## Computed values of maximum atomic spin moments for crystals that contain manganese

Calculations with PBEsol, run in GPAW 26.7.0, provide the maximum atomic spin moments of the 11 crystals that contain manganese listed below. All calculations start from geometries that had been relaxed with PBE. The mean atomic mass given in the table is derived from the composition rather than from the calculations.

```json
[
  {"crystal": "SrCaMn2Bi4 (P4mm)", "mean atomic mass (u)": 134.19, "max. spin moment of an atom (μB)": 3.7},
  {"crystal": "MnWSb2 (P-3m1)", "mean atomic mass (u)": 120.57, "max. spin moment of an atom (μB)": 3.1},
  {"crystal": "YMn6Sn6 (P6/mmm)", "mean atomic mass (u)": 86.98, "max. spin moment of an atom (μB)": 2.3},
  {"crystal": "Mn2PI (R-3m)", "mean atomic mass (u)": 66.94, "max. spin moment of an atom (μB)": 3.6},
  {"crystal": "MnCd3S4 (Amm2)", "mean atomic mass (u)": 65.05, "max. spin moment of an atom (μB)": 4.2},
  {"crystal": "Mn2CoCuGe2 (P-6m2)", "mean atomic mass (u)": 62.94, "max. spin moment of an atom (μB)": 2.7},
  {"crystal": "MnCdS2 (C2/m)", "mean atomic mass (u)": 57.87, "max. spin moment of an atom (μB)": 4.1},
  {"crystal": "MnCoP (Pnma)", "mean atomic mass (u)": 48.28, "max. spin moment of an atom (μB)": 2.6},
  {"crystal": "Mn2PF (R-3m)", "mean atomic mass (u)": 39.96, "max. spin moment of an atom (μB)": 3.7},
  {"crystal": "Mn2O3 (Ia-3)", "mean atomic mass (u)": 31.57, "max. spin moment of an atom (μB)": 3.7},
  {"crystal": "NaScMn2O6 (I-42m)", "mean atomic mass (u)": 27.38, "max. spin moment of an atom (μB)": 2.6}
]
```

Among the crystals in the table, MnCd3S4 has the largest maximum atomic spin moment, at 4.2 μB, while YMn6Sn6 has the smallest, at 2.3 μB. In these data the mean atomic mass shows no consistent dependence on the maximum atomic spin moment.